### A table of crystals of space group Pnma with electronic permittivity and density

The electronic permittivity and density below are computed values. We got them with PBEsol in VASP, for 10 crystals of space group Pnma.

| crystal | electronic relative permittivity | density (g/cm³) |
|---|---|---|
| PbF2 | 3.72 | 8.641 |
| SrHfO3 | 4.43 | 7.775 |
| BaBr2 | 3.86 | 5.024 |
| SrH2 | 4.33 | 3.471 |
| AlHO2 | 3.13 | 3.410 |
| Rb2S | 3.67 | 3.295 |
| NaMgF3 | 1.96 | 3.080 |
| LiMgN | 5.07 | 2.421 |
| CaLiN | 5.92 | 2.420 |
| Li2HClO | 2.31 | 1.523 |

Sort by the electronic permittivity and look at the density. It jumps around. No clear relation. Which crystal has the highest density? That's PbF2, at 8.641 g/cm³. The lowest belongs to Li2HClO, at 1.523 g/cm³.